Computed values for crystals that contain titanium: densities of states near the Fermi level

The table summarizes BEEF-vdW results from VASP for the densities of states near the Fermi level of 9 crystals that contain titanium. All calculations start from structures that had already been relaxed with r2SCAN. Note on the columns: the mean atomic mass is derived from the formula, not from the calculations.

| crystal | structure | mean atomic mass (u) | DOS within 0.2 eV of the Fermi level (states/eV per atom) |
|---|---|---|---|
| Ti2N | rutile | 36.6 | 0.490 |
| TiMoC2 | R-3m | 42.0 | 0.341 |
| Ti2CoNi2Si4 | P3m1 | 42.7 | 0.325 |
| Ti2NbWSi4 | Pmm2 | 60.6 | 0.540 |
| TiTaCN | R3m | 63.7 | 0.346 |
| TiRu | Imma | 74.5 | 0.802 |
| TiNb2Mo3 | P4/mmm | 86.9 | 1.118 |
| TiTa2Si2 | P4/mbm | 93.2 | 0.291 |
| Ti3In3Ir2 | P-62m | 109.1 | 0.448 |

We find no consistent pattern linking the density of states near the Fermi level to the mean atomic mass in this table. The density of states near the Fermi level spans from 0.291 states/eV per atom for TiTa2Si2 up to 1.118 states/eV per atom for TiNb2Mo3.